Using r2SCAN+D3(BJ) in VASP, we calculated the Fermi velocities of 8 crystals of four elements, and the results are listed below. Structure relaxation was done separately, with PBE+D3(BJ), ahead of the calculations reported here. For mean atomic mass, the formula is all that is needed, so this column is not a calculated property. Calculations of this kind say nothing about whether all these crystals can be made. Some of them exist only as predictions.

```json
[
  {"crystal": "LiDyPCl (R3m)", "mean Fermi velocity (×10⁵ m/s)": 0.7, "mean atomic mass (u)": 58.97},
  {"crystal": "MgCuPCl (R3m)", "mean Fermi velocity (×10⁵ m/s)": 6.4, "mean atomic mass (u)": 38.57},
  {"crystal": "GaAuSeS (Cm)", "mean Fermi velocity (×10⁵ m/s)": 2.9, "mean atomic mass (u)": 94.43},
  {"crystal": "GaAgSeS (Amm2)", "mean Fermi velocity (×10⁵ m/s)": 9.0, "mean atomic mass (u)": 72.16},
  {"crystal": "InAgSeO (Pmm2)", "mean Fermi velocity (×10⁵ m/s)": 4.0, "mean atomic mass (u)": 79.42},
  {"crystal": "MgCuPI (R3m)", "mean Fermi velocity (×10⁵ m/s)": 3.8, "mean atomic mass (u)": 61.43},
  {"crystal": "InHgSeS (P-6m2)", "mean Fermi velocity (×10⁵ m/s)": 7.9, "mean atomic mass (u)": 106.61},
  {"crystal": "InAuSeS (P3m1)", "mean Fermi velocity (×10⁵ m/s)": 4.3, "mean atomic mass (u)": 105.71}
]
```

The highest Fermi velocity in the table belongs to GaAgSeS (9.0 ×10⁵ m/s). The lowest Fermi velocity belongs to LiDyPCl (0.7 ×10⁵ m/s). There is no obvious link between Fermi velocity and mean atomic mass among these crystals. On average, the Fermi velocity is 6.0 ×10⁵ m/s for the 4 crystals that contain sulfur, and 3.7 ×10⁵ m/s for the others.